## Computed density, minimum optical phonon frequency and maximum zone-centre phonon frequency without LO shift across crystals of three elements

Using VASP with rev-vdW-DF2, the density, minimum optical phonon frequency and maximum zone-centre phonon frequency without LO shift were calculated for 10 crystals of three elements, and the table below gives the values. The mean atomic mass in the table is not a result of the calculations but follows from the formula.

| crystal | density (g/cm³) | min. optical phonon at Γ (cm⁻¹) | mean atomic mass (u) | max. phonon at Γ, no LO shift (cm⁻¹) |
|---|---|---|---|---|
| AlGaO3 (R3m) | 4.649 | 112 | 29 | 716.40 |
| NaMg2As2 (R-3m) | 3.150 | −53 | 44 | 297.99 |
| MoSnS4 (P-3m1) | 4.709 | 34 | 57 | 374.86 |
| TaCrS4 (P-6m2) | 5.646 | 28 | 60 | 461.52 |
| ZnSnS2 (R3m) | 4.143 | 40 | 62 | 339.38 |
| FeCoTe2 (P-4m2) | 7.201 | 90 | 92 | 290.45 |
| SbTeCl (P6_3mc) | 5.058 | 23 | 95 | 213.58 |
| InNi2Au (P4/mmm) | 12.241 | 95 | 107 | 217.57 |
| Hg2SeS (Amm2) | 8.931 | 17 | 128 | 197.07 |
| Bi2Te2Se (R-3m) | 7.623 | 38 | 150 | 146.49 |

A tendency can be seen for the density to be higher in crystals whose mean atomic mass is higher. Against this trend, ZnSnS2 has a higher mean atomic mass than MoSnS4 (62 u and 57 u), but a density that is lower, 4.143 g/cm³ as opposed to 4.709 g/cm³.

Although its atoms are heavier, ZnSnS2 is the less dense of the two. The reason is that they take up more room, with a volume per atom of 24.869 Å³ against 20.153 Å³ for MoSnS4, and density is mean atomic mass divided by volume per atom. Another counterexample is provided by Bi2Te2Se and InNi2Au. With 150 u, Bi2Te2Se has a higher mean atomic mass than InNi2Au, which has 107 u, but the density of Bi2Te2Se, 7.623 g/cm³, is lower than that of InNi2Au, 12.241 g/cm³. Density equals mean atomic mass over volume per atom. For Bi2Te2Se, the volume per atom is 32.766 Å³, compared with 14.555 Å³ for InNi2Au, and this outweighs the heavier atoms, so Bi2Te2Se is less dense. At one end of the range lies InNi2Au, with a density of 12.241 g/cm³. At the other lies NaMg2As2, with 3.150 g/cm³. By convention, imaginary phonon frequencies are listed in the table as negative values. Any such value shows that the structure is unstable in this form.